### Minimum direct gap, electron affinity and ionisation energy of films that contain oxygen

Below are 6 films that contain oxygen. For each, the minimum direct gap, electron affinity and ionisation energy are given. The values come from HSE06@PBE calculations in GPAW. The atomic positions and cells were relaxed with PBEsol before this step.

```
crystal         crystal structure    film  minimum direct gap (eV)  electron affinity (eV)  ionisation energy (eV)
La2SeO2(11-20)              P-3m1   4.0 Å                      3.7                    1.54                   5.077
AlInO3(11-20)                 R3c   7.7 Å                      3.3                    4.51                   7.822
MgZn3O4(11-20)               P3m1   4.9 Å                      3.7                    3.66                   7.308
RbTlO(100)                 P4/nmm  10.2 Å                      1.9                    2.84                   3.885
Al2O3(11-20)                  R3m   9.0 Å                      5.2                    2.94                   8.050
SiO2(010)                  Pna2_1   7.1 Å                      5.5                    3.86                   9.359
```

As a rule, the minimum direct gap is larger where the ionisation energy is higher. The rule is not strict. Not every pair fits. For AlInO3(11-20) the ionisation energy is 7.822 eV and the minimum direct gap is 3.3 eV. For La2SeO2(11-20) they are 5.077 eV and 3.7 eV. The minimum direct gap of AlInO3(11-20) is smaller, although its ionisation energy is higher.